Table of surface energy, band gap, mean nearest-neighbour distance and ionisation energy for films that contain scandium

For 11 films that contain scandium, the surface energy, band gap, mean nearest-neighbour distance and ionisation energy given below were calculated with r2SCAN using VASP.

| crystal | crystal structure | film | surface energy (J/m²) | band gap (eV) | mean nearest-neighbour distance (Å) | ionisation energy (eV) |
|---|---|---|---|---|---|---|
| Sc3AlN4(11-20) | R-3m | 4.7 Å | 3.175 | 0.3 | 2.0620 | 3.472 |
| YScN2(010) | C2/m | 14.9 Å | 2.453 | 0.5 | 2.2292 | 3.043 |
| Sc2GeTe4(100) | I-4m2 | 5.9 Å | 0.203 | 0.9 | 2.7769 | 5.075 |
| YSc4N5(001) | I4/m | 4.6 Å | 1.194 | 1.0 | 2.1502 | 3.290 |
| ScGaN2(10-10) | R-3m | 3.6 Å | 1.866 | 1.1 | 1.9727 | 4.422 |
| Sc3AlInN5(010) | Imm2 | 9.0 Å | 1.139 | 1.3 | 2.1627 | 4.085 |
| ScN(110) | zinc blende | 10.3 Å | 1.724 | 1.9 | 2.0638 | 3.725 |
| ScAlN2(11-20) | R3m | 6.6 Å | 1.591 | 2.4 | 1.8939 | 4.417 |
| ScTaO4(010) | P-1 | 10.2 Å | 2.089 | 2.9 | 1.9659 | 3.789 |
| LiScO2(001) | P4_12_12 | 4.9 Å | 1.355 | 3.7 | 1.9005 | 5.058 |
| Sc2HfGeO7(010) | Cm | 4.4 Å | 1.414 | 3.8 | 1.8724 | 5.991 |

The band gap ranges from 0.3 eV for Sc3AlN4(11-20) to 3.8 eV for Sc2HfGeO7(010). Where the mean nearest-neighbour distance is larger, the band gap is usually smaller.

Sc3AlInN5(010) has a larger mean nearest-neighbour distance than Sc3AlN4(11-20) (2.1627 Å against 2.0620 Å), yet its band gap is larger, at 1.3 eV against 0.3 eV. Although their mean nearest-neighbour distance is almost equal (2.0620 Å for Sc3AlN4(11-20), 2.0638 Å for ScN(110)), the two crystals differ markedly in band gap, with 0.3 eV and 1.9 eV.